**Results for crystals of two elements: density, formation energy and mean nearest-neighbour distance**

The table lists the density, formation energy and mean nearest-neighbour distance of 16 crystals of two elements, calculated with PBEsol in Quantum ESPRESSO. The mean atomic mass comes from the formula, not from the calculations.

| crystal | structure | density (g/cm³) | mean atomic mass (u) | formation energy (eV/atom) | mean nearest-neighbour distance (Å) |
|---|---|---|---|---|---|
| MoSi2 | P6_222 | 6.377 | 50.71 | −0.58 | 2.55 |
| RhSn | P2_13 | 10.922 | 110.81 | −0.51 | 2.68 |
| Ru2O3 | R-3c | 8.068 | 50.03 | −0.80 | 2.01 |
| K2O | rutile | 2.087 | 31.40 | −1.03 | 2.62 |
| CdS | P6_3mc | 4.832 | 72.23 | −0.63 | 2.53 |
| Mg3Cu5 | Amm2 | 5.758 | 48.83 | −0.02 | 2.56 |
| CrSb | NiAs type | 7.426 | 86.88 | 0.14 | 2.70 |
| TaSi2 | P6/mmm | 9.103 | 79.04 | −0.08 | 2.55 |
| GaIr | R-3m | 15.375 | 130.97 | −0.28 | 2.61 |
| CuBr | zinc blende | 5.484 | 71.72 | −0.32 | 2.42 |
| Au3Pt | Cu3Au type | 19.883 | 196.50 | 0.04 | 2.85 |
| W6C5 | C2/m | 16.276 | 105.74 | 0.05 | 2.14 |
| Hg4As | R-3m | 13.134 | 175.46 | 0.16 | 3.05 |
| PbS2 | I4/mcm | 6.548 | 90.44 | −0.35 | 2.40 |
| TaW | Cmm2 | 18.321 | 182.39 | −0.05 | 2.74 |
| FeS2 | Pnnm | 5.115 | 39.99 | −0.73 | 2.19 |

A higher mean atomic mass mostly goes with a higher density. A counterexample is CdS, whose mean atomic mass of 72.23 u is higher than the 50.03 u of Ru2O3, while its density, 4.832 g/cm³, is lower than the 8.068 g/cm³ found for Ru2O3. With a volume per atom of 24.8 Å³ against 10.3 Å³, the atoms of CdS occupy more room than those of Ru2O3, and this more than offsets their greater mass, making CdS the less dense crystal. The comparison of Hg4As with W6C5 runs counter to the tendency as well: a higher mean atomic mass, 175.46 u as opposed to 105.74 u, goes with a density that is lower, 13.134 g/cm³ as opposed to 16.276 g/cm³. Although the atoms of Hg4As are heavier, it is the less dense of the two, since its volume per atom of 22.2 Å³ exceeds the 10.8 Å³ of W6C5. The extra room outweighs the extra mass. Averaged over the 3 crystals that contain sulfur, the density is 5.498 g/cm³, against 10.632 g/cm³ for the rest. At the extremes of density stand Au3Pt with 19.883 g/cm³ and K2O with 2.087 g/cm³.